### Crystals that contain calcium and their Poisson's ratio and formation energy

This table covers 9 crystals that contain calcium. Their Poisson's ratio and formation energy were calculated with r2SCAN using the unnamed code.

| crystal | Poisson's ratio | formation energy (eV/atom) |
|---|---|---|
| Ca3La3CdPb (R-3m) | 0.25 | -0.275 |
| CaPd5 (P6/mmm) | 0.32 | -0.381 |
| Ca3La3Pb2 (R-3m) | 0.22 | -0.468 |
| Ca6SiGeN2 (Fm-3m) | 0.22 | -0.809 |
| Ca3GeS (Imma) | 0.31 | -1.274 |
| BaSr2CaSb2O (I4mm) | 0.23 | -1.806 |
| BaCaSn2O6 (P4/mmm) | 0.26 | -2.396 |
| Ca3TaO4 (Pm-3m) | 0.26 | -2.549 |
| SrCaO2 (P4/mmm) | 0.23 | -3.045 |

Across these crystals, Poisson's ratios and formation energies vary without evident connection.